The table lists 8 films that contain lithium with their mean nearest-neighbour distance, density of states near the Fermi level and work function. All values were calculated with PBE in VASP 6.6.1.

| crystal | crystal structure | film | mean nearest-neighbour distance (Å) | DOS within 0.2 eV of the Fermi level (states/eV per atom) | work function (eV) |
|---|---|---|---|---|---|
| Li2LuMg(110) | Heusler | 10.0 Å | 2.988 | 0.974 | 3.22 |
| Li5Al9In6(100) | – | 10 Å, In at the surface | 2.821 | 0.367 | 4.03 |
| LiAl3(100) | I4/mmm | 10.1 Å | 2.803 | 0.397 | 4.04 |
| LiCoAs(100) | P4/nmm | 9.4 Å | 2.407 | 0.680 | 4.19 |
| Li3Mg2(100) | C2/m | 7.2 Å | 2.865 | 0.586 | 3.39 |
| Li2GaPTe(110) | P4/mmm | 7.7 Å | 2.550 | 0.410 | 4.52 |
| LiNiO2(100) | C2/m | 7.2 Å | 1.857 | 0.360 | 6.51 |
| LiFeO2(001) | I4_1/amd | 6.3 Å | 2.021 | 0.391 | 4.63 |

Crystals with a larger work function mostly have a smaller mean nearest-neighbour distance. This is a tendency, and exceptions occur. Li2GaPTe(110) and LiCoAs(100) go against this tendency. Li2GaPTe(110) has the larger work function of the two (4.52 eV against 4.19 eV). Yet its mean nearest-neighbour distance is larger (2.550 Å against 2.407 Å). The work function ranges from 3.22 eV for Li2LuMg(110) to 6.51 eV for LiNiO2(100).